Films with (11-20) faces, mean nearest-neighbour distance and surface energy

The table lists mean nearest-neighbour distance and surface energy for 8 films with (11-20) faces, all calculated with MACE-MPA-0 in MACE 0.3.16.

| crystal | crystal structure | film | mean nearest-neighbour distance (Å) | surface energy (J/m²) |
|---|---|---|---|---|
| ScInN2(11-20) | R-3m | 9.8 Å | 2.166 | 1.572 |
| GaInBi2(11-20) | P3m1 | 9.2 Å | 2.801 | 0.222 |
| VAlC2(11-20) | P3m1 | 8.5 Å | 1.908 | 2.022 |
| Al3Rh(11-20) | P-6m2 | 5.8 Å | 2.494 | 1.298 |
| Ag(11-20) | R-3m | 4.3 Å | 2.835 | 0.847 |
| Al5Ni2(11-20) | R-3m | 4.2 Å | 2.473 | 1.270 |
| VGe2(11-20) | P6_222 | 4.0 Å | 2.526 | 1.143 |
| Bi(11-20) | R-3m | 6.9 Å | 3.027 | 0.373 |

Range of mean nearest-neighbour distance: from 1.908 Å for VAlC2(11-20) up to 3.027 Å for Bi(11-20). There is a general tendency here for a higher surface energy to go with a smaller mean nearest-neighbour distance. Against the trend, Al3Rh(11-20) has a mean nearest-neighbour distance of 2.494 Å, larger than the 2.473 Å of Al5Ni2(11-20), even though its surface energy of 1.298 J/m² is higher than the 1.270 J/m² of Al5Ni2(11-20).